### Computed lattice parameter c, Fermi velocity and band gap of crystals with the wurtzite structure

The table lists lattice parameter c, Fermi velocity and band gap for 7 crystals with the wurtzite structure. All values were calculated with LDA in SIESTA. Band gaps from LDA are typically too small compared with measurement.

```
crystal  c (Å)  mean Fermi velocity (×10⁵ m/s)  band gap (eV)
InS      8.141                            4.23            0.0
WN       6.384                            4.09            0.0
InC      6.069                            5.23            0.0
NbN      5.965                            3.35            0.0
WC       5.960                            3.69            0.0
HfN      5.524                            4.03            0.0
CuO      5.312                            2.57            0.0
```

The lattice parameter c is largest for InS (8.141 Å). It is smallest for CuO (5.312 Å). Where the Fermi velocity is higher, the lattice parameter c is usually larger too. Compare HfN with NbN. The Fermi velocity of HfN is higher: 4.03 ×10⁵ m/s against 3.35 ×10⁵ m/s. The lattice parameter c of HfN is smaller: 5.524 Å against 5.965 Å.